## Table of formation energy and net spin moment per atom: crystals of space group P3m1

For 13 crystals of space group P3m1, the table shows formation energy and net spin moment per atom. These are results of rVV10 calculations run in VASP.

```
crystal,formation energy (eV/atom),net moment per atom (μB)
Mn2PI,-0.1017,0.012
ReWSeS3,-0.5177,0.000
Mn2PCl,-0.2483,0.066
VWSeS3,-0.8331,0.142
Mn2PBr,-0.1903,0.050
TaVSn2TeSeS6,-0.5986,0.095
HfCuGe2O5,-1.7183,0.017
VMoTe3S,-0.3397,0.153
VGe2BiS5,-0.5057,0.222
Re3WTe3Se5,0.0222,0.111
VGe2AsS5,-0.4549,0.222
Re3WTe6Se2,0.1373,0.136
V3WTe4Se4,-0.3593,0.227
```

Of the crystals listed, V3WTe4Se4 has the largest net spin moment per atom (0.227 μB). The smallest belongs to ReWSeS3 (0.000 μB). In this set, the net spin moment per atom does not follow the formation energy in any clear way.

In the series Mn2PCl 0.066 μB, Mn2PBr 0.050 μB, Mn2PI 0.012 μB, one element moves down a group and the net spin moment per atom falls at each step. Among the crystals, the 6 that contain vanadium average 0.177 μB in net spin moment per atom. The others average 0.056 μB.